## Crystals of space group P2_1/c that contain oxygen: calculated lattice parameter a, Debye temperature and shear modulus

The following table summarizes the lattice parameter a, Debye temperature and shear modulus calculated for 6 crystals of space group P2_1/c that contain oxygen, where every calculation used SevenNet-l3i5+D3(BJ) in SevenNet 0.13.0.

\begin{tabular}{lrrr}
\hline
crystal & a (Å) & elastic Debye temperature (K) & shear modulus (GPa) \\
\hline
BaLa2HfO6 & 5.8889 & 342 & 47.6 \\
KAuO2 & 5.8783 & 233 & 21.4 \\
ZrHfO4 & 5.8547 & 503 & 89.9 \\
Ca2HfSnO6 & 5.5520 & 526 & 84.8 \\
HfO2 & 5.1056 & 450 & 95.0 \\
SrSnO2 & 5.0340 & 279 & 27.2 \\
\hline
\end{tabular}

- A higher shear modulus is mostly found in crystals whose Debye temperature is also higher.
- This trend does not hold for every pair, however. Of Ca2HfSnO6 and HfO2, Ca2HfSnO6 has the higher Debye temperature (526 K against 450 K), yet its shear modulus (84.8 GPa) is lower than that of HfO2 (95.0 GPa).
- The Debye temperature is highest for Ca2HfSnO6 (526 K) and lowest for KAuO2 (233 K).